The following table collects calculated minimum direct gap and ionisation energy for 13 films with (10-10) faces. We obtain them with PBE in GPAW.

```
crystal,crystal structure,film,minimum direct gap (eV),ionisation energy (eV)
AlInS3(10-10),R-3,7.3 Å,1.5,6.380
ZnS(10-10),–,"10 Å, S at the surface",2.2,6.009
Cd6TeSe2S3(10-10),P31m,19.5 Å,1.0,5.579
HgS(10-10),P6_3mc,3.7 Å,0.7,5.495
AlAs(10-10),wurtzite,10.5 Å,1.7,5.338
CsInI2(10-10),P-3m1,17.9 Å,2.6,5.162
SiC(10-10),P6_3mc,"8.0 Å, H-capped",2.7,5.018
InAs(10-10),wurtzite,7.6 Å,0.8,4.931
SiGe(10-10),R-3m,"6.9 Å, H-capped",1.5,4.858
HfSiC2(10-10),P6_3mc,5.8 Å,1.1,4.718
InSb(10-10),wurtzite,4.1 Å,1.5,4.686
SiGe3(10-10),P6_3mc,"7.0 Å, H-capped",1.1,4.598
CaLiAs(10-10),P-62m,12.4 Å,0.8,2.959
```

The lowest ionisation energy belongs to CaLiAs(10-10) (2.959 eV), the highest ionisation energy to AlInS3(10-10) (6.380 eV). Across the table, the minimum direct gap and the ionisation energy vary without any evident connection. The mean ionisation energy is 5.866 eV among the 4 crystals that contain sulfur, compared with 4.696 eV among the others.